## Calculated elastic constant C13, formation energy, volume per atom and density for crystals of space group P-4m2

I ran 8 crystals of space group P-4m2 through UPET at the PET-OMAD-S level. The table gives their elastic constant C13, formation energy, volume per atom and density.

```
crystal      C13 (GPa)  formation energy (eV/atom)  volume per atom (Å³)  density (g/cm³)
SiPb3               31                       0.380                  35.3              7.6
In3CuSb2Te2         37                      -0.139                  32.1              5.9
In3CuSb2Se2         41                      -0.202                  29.0              5.8
Al2SbAs             43                      -0.249                  25.9              4.0
In3CuSb2S2          43                      -0.220                  27.0              5.5
TaGe2Pb             55                       0.676                  28.4              7.8
In2SbN              60                       0.231                  23.6              6.4
Ti2ZnCuSi4          79                      -0.503                  13.6              5.2
```

Of all these crystals, Ti2ZnCuSi4 has the highest elastic constant C13 and SiPb3 the lowest. The values are 79 GPa and 31 GPa. If you sort by elastic constant C13, the volume per atom mostly drops as you go. A higher elastic constant C13 tends to mean a smaller volume per atom. Compare TaGe2Pb with Al2SbAs. TaGe2Pb has a higher elastic constant C13 (55 GPa against 43 GPa). Its volume per atom, though, is larger: 28.4 Å³ against 25.9 Å³. In In3CuSb2S2 43 GPa, In3CuSb2Se2 41 GPa, In3CuSb2Te2 37 GPa, one element is replaced by the next one down its group. Each step lowers the elastic constant C13.